For 13 crystals that contain nitrogen, the formation energy, elastic constant C44, elastic constant C13 and shear modulus were calculated with PET-MAD-S 1.6, using UPET, and are listed in the table.

```
crystal           formation energy (eV/atom)  C44 (GPa)  C13 (GPa)  shear modulus (GPa)
LiTaNCl (P-6m2)                        −1.00       10.7          6                   38
Y2InN3 (I4/mmm)                        −1.32      110.0         95                  108
AlGa4As4N (R3m)                        −0.36       38.0         37                   24
TaNb2CN2 (P3m1)                        −1.08      157.8        110                  185
ScTiN2 (R-3m)                          −2.12      181.2        127                  170
GaB4As2N3 (R3m)                        −0.12       82.5         88                   42
Sc3In2N5 (R-3m)                        −1.31       99.8         91                  123
Hf2WCN2 (P3m1)                         −1.01      142.1        116                  180
GaIn2Sb2N (P3m1)                        0.10       22.8         40                   22
ScAl2InN4 (I-4)                        −1.27      122.6        143                   80
Zr2TaNb2N5 (R3m)                       −1.46      157.0        182                  105
LaAlInN3 (P3m1)                        −0.71       53.5         92                   50
GaIn4As3N2 (R3m)                       −0.12       27.3         46                   33
```

- The formation energy is highest for GaIn2Sb2N and lowest for ScTiN2, with values of 0.10 eV/atom and −2.12 eV/atom.
- On the whole, the formation energy and the elastic constant C44 move in opposite directions: a higher formation energy mostly goes with a lower elastic constant C44.
- The trend does not hold for GaB4As2N3 and LiTaNCl. Although GaB4As2N3 has a higher formation energy (−0.12 eV/atom versus −1.00 eV/atom), its elastic constant C44 is higher, at 82.5 GPa compared with 10.7 GPa.
- TaNb2CN2 and Y2InN3 likewise depart from the pattern. The formation energy is higher for TaNb2CN2 (−1.08 eV/atom) than for Y2InN3 (−1.32 eV/atom), whereas the elastic constant C44 is higher for TaNb2CN2 (157.8 GPa) than for Y2InN3 (110.0 GPa).
- Of the crystals listed, 4 contain gallium. Their mean formation energy is −0.12 eV/atom, compared with −1.25 eV/atom for the others.